The table below lists the work function and density of states near the Fermi level of 9 films with (010) faces, all calculated with PBE in CP2K. The crystal structures were relaxed beforehand with a different method, PBEsol.

| crystal | crystal structure | film | work function (eV) | DOS within 0.2 eV of the Fermi level (states/eV per atom) |
|---|---|---|---|---|
| TiIrSi2(010) | P2_1/m | 4.0 Å | 5.0 | 0.5 |
| NiSi(010) | Pmmn | 6.5 Å | 4.9 | 0.3 |
| WMo(010) | Pmm2 | 20.0 Å | 4.8 | 0.6 |
| TiSi2(010) | Fddd | 10.2 Å | 4.8 | 0.5 |
| TaMo(010) | – | 14 Å, Ta at the surface | 4.7 | 0.8 |
| TaNbC2(010) | C2/m | 6.3 Å | 4.1 | 0.4 |
| TiSiGe(010) | Fdd2 | 4.3 Å | 4.0 | 0.8 |
| Ti2CN(010) | Pmmn | 8.5 Å | 3.5 | 0.2 |
| SrCaCdPt2(010) | Imm2 | 11.7 Å | 3.2 | 0.4 |

In this set, TiIrSi2(010) stands at the top in work function, with 5.0 eV, and SrCaCdPt2(010) at the bottom, with 3.2 eV. For the crystals listed, the work function and the density of states near the Fermi level appear to vary independently of each other. Of the crystals listed, 4 contain silicon. Their mean work function is 4.7 eV, while the mean for all others is 4.1 eV.